### Maximum atomic spin moment, density of states near the Fermi level, band gap and degree of spin polarisation near the Fermi level of crystals of four elements

This section reports the maximum atomic spin moment, density of states near the Fermi level, band gap and degree of spin polarisation near the Fermi level of 7 crystals of four elements. The values were computed at the LDA+U level using VASP. The structures were not relaxed at the level used here. They were relaxed beforehand with PBE. These calculations say nothing about whether every crystal listed can be made. Some of the crystals exist only on paper.

| crystal | max. spin moment of an atom (μB) | DOS within 0.2 eV of the Fermi level (states/eV per atom) | band gap (eV) | degree of spin polarisation (%) |
|---|---|---|---|---|
| Sc2AlRuO6 (I4/m) | 0.72 | 0.505 | 0.0 | 78 |
| AlRuBi2O6 (I4/m) | 0.76 | 0.525 | 0.0 | 72 |
| GdCdHgPt (F-43m) | 6.94 | 0.572 | 0.0 | 5 |
| La2AlRuO6 (I4/m) | 0.72 | 0.479 | 0.0 | 74 |
| La2AlFeO6 (P4/mmm) | 4.30 | 0.032 | 0.0 | 4 |
| La2FeCoO6 (P4/mmm) | 4.11 | 0.217 | 0.0 | 26 |
| La2TiFeO6 (P4/mmm) | 3.98 | 0.204 | 0.0 | 75 |

- With degrees of spin polarisation near the Fermi level of 74 % and 75 %, La2AlRuO6 and La2TiFeO6 are close in degree of spin polarisation near the Fermi level. In maximum atomic spin moment they are far apart, at 0.72 μB and 3.98 μB.
- The degree of spin polarisation near the Fermi level and the maximum atomic spin moment tend to move in opposite directions.
- The tendency does not hold for GdCdHgPt and La2AlFeO6: GdCdHgPt has the higher degree of spin polarisation near the Fermi level, 5 % against 4 %, but a larger maximum atomic spin moment, 6.94 μB against 4.30 μB.
- The 3 crystals that contain ruthenium have a mean maximum atomic spin moment of 0.73 μB. For the others, the mean is 4.83 μB.